Point defects in crystals that contain molybdenum compared by maximum gap near the Fermi level and maximum atomic spin moment

The table lists maximum gap near the Fermi level and maximum atomic spin moment for 8 point defects in crystals that contain molybdenum, calculated at the PBE level with SIESTA 5.4.2.

```
crystal     crystal structure                                      defect  max. gap near the Fermi level (eV)  max. spin moment of an atom (μB)
Ca2WMoO8                  I-4                   Y-doped, cell of 24 atoms                                 3.3                              0.31
Ba2CaMoO6                I4/m                Ba vacancy, cell of 39 atoms                                 2.1                              0.16
W3MoO12                    P4   W vacancy (site 2 of 3), cell of 31 atoms                                 0.3                              1.49
V2MoO8                      –           Ti-doped, sheet, cell of 33 atoms                                 1.4                              0.38
WMoPb2O8                  I-4                  Ga-doped, cell of 24 atoms                                 1.2                              0.54
MoSeS                       –                              12.5% P, sheet                                 1.2                              0.34
Mo3Se2S4                    –            I-doped, sheet, cell of 27 atoms                                 1.1                              0.54
MgMo2P2O10                 P1  Mo vacancy (site 2 of 2), cell of 29 atoms                                 1.3                              0.79
```

The maximum atomic spin moment ranges from 0.16 μB for the Ba vacancy in Ba2CaMoO6 to 1.49 μB for the W vacancy in W3MoO12. A larger maximum gap near the Fermi level tends to go with a smaller maximum atomic spin moment. The trend does not hold for the Mo vacancy in MgMo2P2O10 and Ga-doped WMoPb2O8: with a larger maximum gap near the Fermi level (1.3 eV against 1.2 eV), the Mo vacancy in MgMo2P2O10 has a larger maximum atomic spin moment (0.79 μB against 0.54 μB).